The volume per atom, estimated Vickers hardness and Poisson's ratio of crystals that contain antimony

The table below gives the volume per atom, estimated Vickers hardness and Poisson's ratio of 18 crystals that contain antimony, calculated with MACE-MPA-0 in MACE.

```
crystal	structure	volume per atom (Å³)	estimated Vickers hardness (GPa)	Poisson's ratio
Ga2SbP	P-4m2	24.959	4.86	0.2735
Ga2In2SbP3	Cmm2	25.837	4.34	0.3006
Al2Ga3Sb3As2	R3m	27.236	3.98	0.2898
Ga6Sb5As	Cm	28.792	3.90	0.2762
AlGa3Sb3As	R3m	28.306	3.90	0.2827
AlGa6Sb7	Imm2	29.825	3.85	0.2813
Ga2In4Sb2AsP3	Cm	27.886	3.69	0.3057
AlGa2InSb4	Pmm2	31.259	3.48	0.2892
AlGa2In2Sb3As2	Cm	29.654	3.44	0.2937
AlSb	Pa-3	27.781	3.44	0.3002
Ga2InB2Sb5	R3m	26.128	3.38	0.3178
GaInSbAs	R3m	30.179	3.36	0.2975
GaIn3SbAs3	Pmm2	29.729	3.15	0.3153
In4SbAs2P	I-4	30.300	3.02	0.3260
In2SbP	P3m1	31.151	2.97	0.3250
AlGaIn4Sb6	Pm	33.901	2.93	0.3067
AlIn2Sb3	I-4m2	33.845	2.89	0.3083
InSb	wurtzite	36.092	2.70	0.3037
```

If we sort the table by Poisson's ratio, In4SbAs2P comes out on top with 0.3260 and Ga2SbP at the bottom with 0.2735. Compare estimated Vickers hardness and Poisson's ratio and you find that the higher the estimated Vickers hardness, the lower the Poisson's ratio, in most but not all cases. The tendency does not hold everywhere. Take Ga2In2SbP3 and AlGa2InSb4: Ga2In2SbP3 has the higher estimated Vickers hardness, 4.34 GPa against 3.48 GPa, but its Poisson's ratio of 0.3006 is higher than the 0.2892 of AlGa2InSb4. The mean Poisson's ratio is 0.3075 for the 12 crystals that contain indium and 0.2840 for all the others.